Crystals that contain cobalt: volume per atom and density

The table gives volume per atom and density of 15 crystals that contain cobalt. These are calculated values, obtained with WC in SIESTA. The mean atomic mass is not a calculated result. It follows from the formula.

| crystal | mean atomic mass (u) | volume per atom (Å³) | density (g/cm³) |
|---|---|---|---|
| Be12Co (I4/mmm) | 13 | 7.8 | 2.74 |
| CoNiSi4 (Pmmn) | 38 | 12.8 | 4.98 |
| Co3NiSi4 (R3) | 43 | 10.8 | 6.70 |
| V2CoRuSi2 (Pmn2_1) | 53 | 12.7 | 6.93 |
| Fe3CoB4 (Pm) | 34 | 7.8 | 7.19 |
| ZrHfCo2Ni2Si4 (C2/m) | 62 | 13.3 | 7.70 |
| ZrHfCo4Si2Ge2 (Amm2) | 71 | 13.7 | 8.54 |
| Nb6CoCu (Pm-3) | 85 | 16.1 | 8.75 |
| Co3Bi2S2 (C2/m) | 94 | 17.5 | 8.94 |
| CoPd3B4 (Pm) | 53 | 9.7 | 9.01 |
| CoCu5Ag2 (P3m1) | 74 | 12.8 | 9.60 |
| NbCo3 (Cu3Au type) | 67 | 11.6 | 9.68 |
| TaNbCo6 (P4/mmm) | 78 | 11.6 | 11.20 |
| CoWP (Pnma) | 91 | 12.0 | 12.63 |
| HfCo2W (P4/mmm) | 120 | 13.8 | 14.40 |

In most cases, a higher mean atomic mass goes with a larger volume per atom. NbCo3 and CoNiSi4 do not fit. With 67 u against 38 u, NbCo3 has the higher mean atomic mass. Its volume per atom, 11.6 Å³, is nonetheless smaller than that of CoNiSi4, 12.8 Å³.

Not every crystal here is known to be possible to make. Some exist only on paper. Calculations of this kind do not settle that.